**Density of states near the Fermi level and work function of films with (11-20) faces**

This table gives density of states near the Fermi level and work function for 13 films with (11-20) faces. They were computed in Quantum ESPRESSO at the LDA level. All calculations use crystal structures relaxed previously with PBEsol.

```
crystal          crystal structure                    film  DOS within 0.2 eV of the Fermi level (states/eV per atom)  work function (eV)
Ni3Cu2Pt(11-20)                  –  7 Å, Pt at the surface                                                      1.352                 5.4
PtTeSe(11-20)                 P3m1                   9.8 Å                                                      0.297                 5.0
NiTe2(11-20)             CdI2 type                   9.6 Å                                                      0.577                 4.9
Al3NiCu(11-20)                P3m1                   8.1 Å                                                      0.326                 4.8
NiCu(11-20)                      –  7 Å, Cu at the surface                                                      1.094                 4.8
Si3C(11-20)                   P3m1                  10.1 Å                                                      0.168                 4.8
TaN(11-20)                 WC type                  10.2 Å                                                      0.435                 4.7
AlCo(11-20)                   R-3m                   9.4 Å                                                      1.053                 4.4
CaSi2(11-20)             CdI2 type                  11.6 Å                                                      0.225                 4.2
ZrMoN2(11-20)                P-6m2                   5.9 Å                                                      0.730                 4.0
LaAl2Ge2(11-20)                  –  8 Å, La at the surface                                                      0.543                 3.9
Y2C(11-20)                       –   7 Å, Y at the surface                                                      0.924                 2.9
BaCaN(11-20)                     –  7 Å, Ba at the surface                                                      0.444                 2.1
```

At 1.352 states/eV per atom, the density of states near the Fermi level of Ni3Cu2Pt(11-20) is the highest in the table. The lowest is that of Si3C(11-20), at 0.168 states/eV per atom. The work function and the density of states near the Fermi level show no clear relation in this table. Splitting the table gives a mean density of states near the Fermi level of 0.924 states/eV per atom for the 3 crystals that contain copper and 0.540 states/eV per atom for all others.